We calculate the band gap, density of states near the Fermi level, maximum atomic spin moment and formation energy of 6 crystals of four elements with PBE in Quantum ESPRESSO, and the table below gives the results. PBE usually gives band gaps smaller than those measured.

```
crystal     structure  band gap (eV)  DOS within 0.2 eV of the Fermi level (states/eV per atom)  max. spin moment of an atom (μB)  formation energy (eV/atom)
Nb3CoAgMo3         R3           0.00                                                      1.135                              1.01                       0.154
Mn6Co2CN       P4/mmm           0.00                                                      0.951                              2.28                      −0.010
Mn6Cd2CN       P4/mmm           0.00                                                      0.674                              2.81                      −0.028
BaCo2CO          Fmmm           0.00                                                      0.475                              0.01                      −0.456
NaLiMn2S4          Pm           0.00                                                      0.548                              3.42                      −0.670
La2MnAlO6         R-3           0.00                                                      0.302                              3.25                      −2.908
```

In most cases, a higher formation energy goes with a higher density of states near the Fermi level. BaCo2CO and NaLiMn2S4 go against this tendency. The formation energy of BaCo2CO is higher (−0.456 eV/atom against −0.670 eV/atom), yet its density of states near the Fermi level is lower (0.475 states/eV per atom against 0.548 states/eV per atom). Nb3CoAgMo3 has the highest formation energy in the table, 0.154 eV/atom, and La2MnAlO6 has the lowest formation energy, −2.908 eV/atom.